Computed Debye temperature and elastic constant C11 of crystals that contain barium

Collected below are the Debye temperature and elastic constant C11 of 20 crystals that contain barium, obtained from PET-OMAD-S calculations carried out with UPET.

| crystal | elastic Debye temperature (K) | C11 (GPa) |
|---|---|---|
| Ba2TiSnO6 (Fm-3m) | 534.7 | 279.6 |
| BaZrO3 (I4/mcm) | 465.3 | 251.8 |
| BaWO3 (cubic perovskite) | 414.3 | 352.2 |
| Ba2YBiO6 (Fm-3m) | 413.2 | 244.5 |
| Ba2HfO4 (I4/mmm) | 369.1 | 232.5 |
| BaSi2 (P4_332) | 313.8 | 86.7 |
| BaZn2P2 (I4/mmm) | 304.7 | 127.7 |
| BaCuSF (P4/nmm) | 293.4 | 112.3 |
| BaAlGe (P-6m2) | 291.2 | 102.7 |
| BaS (rock salt) | 243.1 | 100.2 |
| BaWMoPbO8 (I-4) | 239.8 | 95.7 |
| BaPd2 (cubic Laves) | 214.7 | 108.5 |
| BaCaPd4Sb4 (I4/mmm) | 210.4 | 101.2 |
| BaBrF (P4/nmm) | 206.5 | 64.0 |
| BaCl2 (fluorite) | 164.6 | 48.7 |
| Ba2SbCl (R-3m) | 163.0 | 46.4 |
| BaICl (P4/nmm) | 160.0 | 39.6 |
| BaIn2 (P4/nmm) | 147.6 | 46.8 |
| BaPb2 (CdI2 type) | 128.3 | 53.1 |
| BaNa2 (P6_3/mmc) | 79.1 | 9.3 |

At the upper end of the Debye temperature values stands Ba2TiSnO6 with 534.7 K. The lower end is held by BaNa2, with 79.1 K. The table shows a general tendency for the elastic constant C11 to rise with the Debye temperature, even if individual crystals depart from it. The tendency is not without exceptions. Thus BaSi2 has a higher Debye temperature than BaPd2 (313.8 K against 214.7 K), yet its elastic constant C11 is lower: 86.7 GPa compared with 108.5 GPa. Another departure concerns Ba2SbCl, whose Debye temperature of 163.0 K is higher than the 128.3 K of BaPb2. Even so, the elastic constant C11 of Ba2SbCl (46.4 GPa) is lower than that of BaPb2 (53.1 GPa). The 6 crystals that contain oxygen have a mean Debye temperature of 406.1 K, compared with 208.6 K for the rest.